**Sulfur-doped crystals, density of states near the Fermi level, distance to the site's neighbours and substitution energy**

Computed with r2SCAN (unnamed code): density of states near the Fermi level, distance to the site's neighbours and substitution energy for 6 sulfur-doped crystals.

```
crystal	crystal structure	defect	DOS within 0.4 eV of the Fermi level (states/eV per atom)	mean distance to neighbours (Å)	substitution energy (eV)
Ba2CuO3	Immm	S-doped, cell of 30 atoms	0.1	2.2686	2.3
CaCuO2	P4/mmm	S-doped, cell of 32 atoms	0.2	2.0905	3.1
W2N3	–	S-doped, sheet, cell of 35 atoms	0.3	2.4144	-1.8
InP	rock salt	S-doped, cell of 32 atoms	0.4	2.7852	-1.6
Ta2CN	Cmc2_1	S-doped, cell of 32 atoms	0.5	2.3812	1.2
RuO2	P4_2/mnm	S-doped, cell of 24 atoms	0.6	2.1329	2.6
```

At 3.1 eV, the substitution energy of S-doped CaCuO2 is the highest here. The substitution energy of S-doped W2N3, -1.8 eV, is the lowest. A higher substitution energy usually goes with a smaller distance to the site's neighbours.

Compare S-doped InP and S-doped W2N3: the substitution energy of S-doped InP is higher (-1.6 eV against -1.8 eV), while its distance to the site's neighbours is larger (2.7852 Å against 2.4144 Å). Averaged over the 3 crystals that contain oxygen, the substitution energy is 2.7 eV, against -0.7 eV for the rest.

Defect energies here are for neutral defects, with atoms exchanged with the pure elements.